The following table collects calculated maximum atomic spin moment and maximum gap near the Fermi level for 14 nitrogen-doped crystals. We obtain them with HSE06 in VASP 6.6.1. Before these calculations, the crystal structures were relaxed with r2SCAN.

| crystal | crystal structure | defect | max. spin moment of an atom (μB) | max. gap near the Fermi level (eV) |
|---|---|---|---|---|
| In5AgSe4S4 | P-42m | N-doped, cell of 28 atoms | 0.597 | 1.09 |
| CdHClO | P6_3mc | N-doped, cell of 32 atoms | 0.543 | 2.56 |
| Mn2CrO4 | C2/c | N-doped, cell of 28 atoms | 4.472 | 1.83 |
| NbAlO4 | Pbcn | N-doped, cell of 48 atoms | 0.569 | 2.66 |
| B4C | R-3m | N-doped, cell of 60 atoms | 0.596 | 1.27 |
| SiO2 | P4_2/mnm | N-doped, cell of 24 atoms | 0.600 | 4.36 |
| Ba2LaRuO6 | R-3 | N-doped, cell of 30 atoms | 2.203 | 1.67 |
| YScO3 | R32 | N-doped, cell of 30 atoms | 0.552 | 2.58 |
| Li3ClO | Pm-3m | N-doped, cell of 40 atoms | 0.552 | 3.21 |
| BiSbO4 | Cmmm | N-doped, cell of 24 atoms | 0.313 | 0.94 |
| CdSnO3 | R-3 | N-doped, cell of 40 atoms | 0.581 | 2.30 |
| Ba2TiPbO6 | Fm-3m | N-doped, cell of 30 atoms | 0.687 | 0.84 |
| Ni2SiO4 | spinel | N-doped, cell of 28 atoms | 1.712 | 1.87 |
| SrTiO3 | I4/mcm | N-doped, cell of 40 atoms | 0.527 | 1.45 |

Of all entries, N-doped SiO2 has the largest maximum gap near the Fermi level, at 4.36 eV, and N-doped Ba2TiPbO6 the smallest maximum gap near the Fermi level, at 0.84 eV. Across the table, the maximum atomic spin moment and the maximum gap near the Fermi level vary without any evident connection. Compare N-doped In5AgSe4S4 and N-doped SiO2: the maximum atomic spin moment is 0.597 μB and 0.600 μB, nearly equal, while the maximum gap near the Fermi level is 1.09 eV and 4.36 eV.